This table covers 9 films with (10-10) faces that contain nitrogen. For each crystal it gives the surface energy and mean nearest-neighbour distance. The values come from calculations with SevenNet-0, run in SevenNet.

```
crystal         crystal structure    film  surface energy (J/m²)  mean nearest-neighbour distance (Å)
AlN(10-10)               wurtzite   8.1 Å                  2.062                                1.826
ScGaN2(10-10)                R-3m   4.5 Å                  1.641                                1.948
WN(10-10)                wurtzite  10.0 Å                  1.171                                1.994
TiMoN2(10-10)               P-3m1   4.9 Å                  1.136                                2.045
Mg3N2(10-10)             P6_3/mmc   9.0 Å                  1.102                                2.068
TaMoN2(10-10)               P-3m1   5.0 Å                  1.096                                2.102
Zr2HfN3(10-10)              P-3m1   5.5 Å                  1.987                                2.104
Zr2NbN3(10-10)              P-3m1   5.5 Å                  1.826                                2.110
HfN(10-10)              NiAs type  13.5 Å                  1.952                                2.242
```

HfN(10-10) has the largest mean nearest-neighbour distance in the table, at 2.242 Å. AlN(10-10) has the smallest, at 1.826 Å. The mean nearest-neighbour distance does not follow the surface energy in any clear way here.